Here 10 crystals of space group P3m1 are listed with densities of states near the Fermi level. These values were calculated in GPAW 26.7.0 with LDA. The structures used here come from an earlier relaxation with PBE. Unlike the other columns, the mean atomic mass follows directly from the formula.

```
crystal      DOS within 0.2 eV of the Fermi level (states/eV per atom)  mean atomic mass (u)
GaCuS2                                                           0.136                  49.3
Ga2InBi3                                                         0.142                 146.9
Ni2RuMo3Si3                                                      0.317                  65.6
GePb2C                                                           0.440                 124.8
AlCo2Ag2As                                                       0.744                  72.6
AlCoAg                                                           0.831                  64.6
Co3Rh2Ru                                                         1.177                  80.6
MnCoPt                                                           1.516                 103.0
MnCoPd                                                           1.654                  73.4
MnCoNi                                                           1.807                  57.5
```

The density of states near the Fermi level is highest for MnCoNi (1.807 states/eV per atom). It is lowest for GaCuS2 (0.136 states/eV per atom). In this table the mean atomic mass and the density of states near the Fermi level show no clear relation. The crystals AlCo2Ag2As and MnCoPd have nearly the same mean atomic mass, 72.6 u and 73.4 u. Their density of states near the Fermi level differs clearly, with 0.744 states/eV per atom for AlCo2Ag2As and 1.654 states/eV per atom for MnCoPd.